For 8 crystals of space group Cm, we collect here the lattice parameter b, lattice parameter c, Fermi velocity and volume per atom as calculated with PBE using the unnamed plane-wave code. As a rule, volumes from PBE come out a little larger than measured, which makes the densities a little too low.

| crystal | b (Å) | c (Å) | mean Fermi velocity (×10⁵ m/s) | volume per atom (Å³) |
|---|---|---|---|---|
| Al2NiCu | 2.917 | 4.178 | 8.15 | 12.9 |
| Fe2CoNi | 2.506 | 4.380 | 2.68 | 11.4 |
| NiCu2Ru | 2.536 | 4.582 | 2.09 | 12.3 |
| TiNbSiGe | 3.619 | 4.658 | 4.89 | 16.0 |
| GaNiAgPd | 2.860 | 4.726 | 5.17 | 14.8 |
| ZnNiAgPd | 2.825 | 4.755 | 4.29 | 14.5 |
| NiCuAgPd | 2.746 | 4.783 | 2.78 | 14.1 |
| NiAgAuPd | 2.833 | 4.787 | 2.73 | 15.5 |

Looking down the table, the crystals with a larger lattice parameter b mostly show a higher Fermi velocity as well. Not every crystal follows this pattern. Compare NiCu2Ru and Fe2CoNi, whose lattice parameter b values are 2.536 Å and 2.506 Å, respectively. Although the lattice parameter b of NiCu2Ru is larger, its Fermi velocity (2.09 ×10⁵ m/s) is lower than that of Fe2CoNi (2.68 ×10⁵ m/s). Of all entries, Al2NiCu shows the highest Fermi velocity, 8.15 ×10⁵ m/s, and NiCu2Ru the lowest, 2.09 ×10⁵ m/s. The lattice parameter b of GaNiAgPd, 2.860 Å, is close to that of NiAgAuPd, 2.833 Å. Their Fermi velocity values, however, are clearly apart (5.17 ×10⁵ m/s for GaNiAgPd and 2.73 ×10⁵ m/s for NiAgAuPd).